Films that contain antimony: minimum direct gap and ionisation energy

Listed below are minimum direct gap and ionisation energy of 9 films that contain antimony. All values were calculated with HSE06+D3(BJ) using VASP. Relaxation of the structures was done earlier, with r2SCAN.

| crystal | crystal structure | film | minimum direct gap (eV) | ionisation energy (eV) |
|---|---|---|---|---|
| Ga3Sb2As(010) | Imm2 | 19.0 Å | 0.99 | 4.92 |
| GaIn2SbAs2(010) | Imm2 | 12.9 Å | 1.15 | 4.92 |
| GaIn2Sb2As(010) | Imm2 | 19.9 Å | 0.51 | 4.91 |
| In2SbP(11-20) | P3m1 | 8.9 Å | 1.65 | 5.30 |
| Ga2InSbAs2(11-20) | P3m1 | 8.5 Å | 1.55 | 5.17 |
| AlIn2SbAs2(100) | Imm2 | 8.7 Å | 1.62 | 5.26 |
| In3Sb2As(100) | I-4m2 | 6.8 Å | 1.19 | 4.99 |
| Ga4Sb3As(010) | Cm | 4.3 Å | 2.01 | 5.33 |
| Al2InSb2As(010) | Cm | 4.4 Å | 2.14 | 5.60 |

Where the minimum direct gap is larger, the ionisation energy is mostly higher too.